For this exercise we computed the elastic constant C11, mean nearest-neighbour distance and elastic constant C13 of 10 crystals of space group R-3m with r2SCAN, using the unnamed plane-wave code, and collected the results in the following table.

```
crystal   C11 (GPa)  mean nearest-neighbour distance (Å)  C13 (GPa)
K4BrCl3          31                                 3.17         14
K4CdAs2          29                                 2.99          7
K4CdP2           32                                 2.91          8
InAgSe2         111                                 2.81         48
HfZn3Ga3        189                                 2.75         38
CsCd4P3          90                                 2.73         22
SrSi2           124                                 2.72         22
CsCrS2          113                                 2.71         29
SiGe4           163                                 2.42         29
SiC4            661                                 1.61         81
```

The mean nearest-neighbour distance is largest for K4BrCl3, at 3.17 Å, and smallest for SiC4, at 1.61 Å. As a rule, though not without exceptions, the crystals whose mean nearest-neighbour distance is larger are those whose elastic constant C11 is lower. You can see an exception in HfZn3Ga3 and CsCrS2: HfZn3Ga3 has the larger mean nearest-neighbour distance of the two, 2.75 Å compared with 2.71 Å, and still its elastic constant C11 (189 GPa) is higher than that of CsCrS2 (113 GPa).